Germanium-doped crystals and their calculated change in volume per atom and maximum gap near the Fermi level

For 11 germanium-doped crystals, the table reports change in volume per atom and maximum gap near the Fermi level as obtained from calculations with r2SCAN+D3(BJ). These calculations were carried out in the unnamed plane-wave code.

\begin{tabular}{lrrrr}
\hline
crystal & crystal structure & defect & change in volume (\%) & max. gap near the Fermi level (eV) \\
\hline
SiS2 & P2\_1/c & Ge-doped, cell of 36 atoms & 0.56 & 3.28 \\
SnS2 & CdI2 type & Ge-doped, cell of 27 atoms & -1.38 & 1.65 \\
MgSe & rock salt & Ge-doped, cell of 54 atoms & 0.40 & 0.86 \\
Sb2S3 & Pnma & Ge-doped, cell of 40 atoms & -0.24 & 0.77 \\
TiPBr & P3m1 & Ge-doped, cell of 27 atoms & -0.21 & 0.71 \\
Bi2Te3 & R-3m & Ge-doped, cell of 35 atoms & -1.94 & 0.67 \\
WS2 & P6\_3/mmc & Ge-doped, cell of 24 atoms & -0.47 & 0.59 \\
BaHfN2 & P4/nmm & Ge-doped, cell of 32 atoms & 4.27 & 0.42 \\
GaCd2AgTe4 & I-42m & Ge-doped, cell of 32 atoms & 0.86 & 0.41 \\
Ga2AgAsSe2 & I-4m2 & Ge-doped, cell of 30 atoms & 0.94 & 0.39 \\
MoS2 & P6\_3/mmc & Ge-doped, cell of 24 atoms & -0.88 & 0.23 \\
\hline
\end{tabular}

The table shows no clear relation between the change in volume per atom and the maximum gap near the Fermi level.